On the volume per atom, density and formation energy of crystals that contain aluminium

Here I collect 14 crystals that contain aluminium together with their volume per atom, density and formation energy. All values come from my own PBEsol calculations in VASP 6.6.1.

```
crystal	structure	volume per atom (Å³)	density (g/cm³)	formation energy (eV/atom)
Zr2AlRu3	P-3m1	15.67	9.05	-0.6791
Al2CuPt	P3m1	14.47	8.97	-0.2604
Ti3Ta3Al2C4	P-3m1	12.74	8.56	-0.7777
AlCu2Ag	Heusler	13.49	8.06	-0.0925
Al5GaAg6O12	P-31m	11.11	6.50	-1.9367
AlIn	Cmmm	21.54	5.47	0.1916
Y2Sc3AlN6	Cm	11.86	4.94	-1.7732
Sc6AlInN8	Pmm2	11.05	4.92	-1.6630
YSc4AlN6	Cm	11.33	4.64	-1.8297
Ti3AlC	Pm-3m	14.20	4.27	-0.6413
Al3Sn	Pm-3n	19.56	4.24	0.2046
AlIn2B2P5	Cm	17.88	4.02	-0.1482
Al4Sb3P	I-42m	26.79	3.91	-0.1998
Al2Se2S	Cm	23.40	3.46	-0.8744
```

- As a rough rule, the larger the volume per atom, the higher the formation energy, with some exceptions.
- Compare Al2Se2S and AlCu2Ag. The volume per atom is 23.40 Å³ for Al2Se2S and 13.49 Å³ for AlCu2Ag, the formation energy −0.8744 eV/atom and −0.0925 eV/atom. Here the crystal with the larger volume per atom has the lower formation energy, contrary to the trend.
- Of the crystals in the table, 3 contain nitrogen. Their mean volume per atom is 11.41 Å³, against 17.35 Å³ for the remaining ones.
- If we sort the table by volume per atom, Sc6AlInN8 comes at one end with 11.05 Å³ and Al4Sb3P at the other with 26.79 Å³.